The unnamed code was used with HISS to calculate band gap and mean nearest-neighbour distance. The calculations cover 8 crystals of space group P-43m. The table below gives the results. Unlike the other values, the mean atomic mass requires no calculation. The formula determines it.

| crystal | band gap (eV) | mean nearest-neighbour distance (Å) | mean atomic mass (u) |
|---|---|---|---|
| Ga4Sb3P | 0.8 | 2.498 | 84 |
| In3BN4 | 1.6 | 1.826 | 51 |
| GaIn3N4 | 1.8 | 2.029 | 59 |
| MgZn7Si4 | 0.0 | 2.552 | 50 |
| AlIn3N4 | 2.4 | 1.996 | 53 |
| Ti4NiPt3Ge4 | 1.1 | 2.478 | 94 |
| Ti4Ni3PtGe4 | 0.4 | 2.439 | 71 |
| ScIn3N4 | 2.8 | 2.114 | 56 |

The data show an inverse tendency. A larger mean nearest-neighbour distance generally comes with a smaller band gap. Compare ScIn3N4 with In3BN4. The mean nearest-neighbour distance is 2.114 Å for ScIn3N4 and 1.826 Å for In3BN4, so it is larger for ScIn3N4. The band gap is 2.8 eV for ScIn3N4 and 1.6 eV for In3BN4, which is larger for ScIn3N4.